The table lists the band gap, density and mean nearest-neighbour distance of 8 crystals of space group Cm that contain selenium, calculated with PBEsol in GPAW.

```
crystal       band gap (eV)  density (g/cm³)  mean nearest-neighbour distance (Å)
Ca2Ge2Te3Se3           0.00             5.07                               2.7369
ZnCdSe2                0.76             5.56                               2.4895
ZrHfPb2Se6             0.81             6.18                               2.5892
SbAs3Te3Se3            0.00             6.21                               2.7079
Ge2SnTe2Se             0.17             6.31                               2.7945
CdHg2Se3               0.00             7.23                               2.6449
Pb4TeSe2S              0.27             8.28                               3.0157
Pt4TeSe7               0.00             9.91                               2.5290
```

In these results, density and band gap did not appear to be related in any clear way.

PBEsol usually underestimates band gaps compared with measured ones.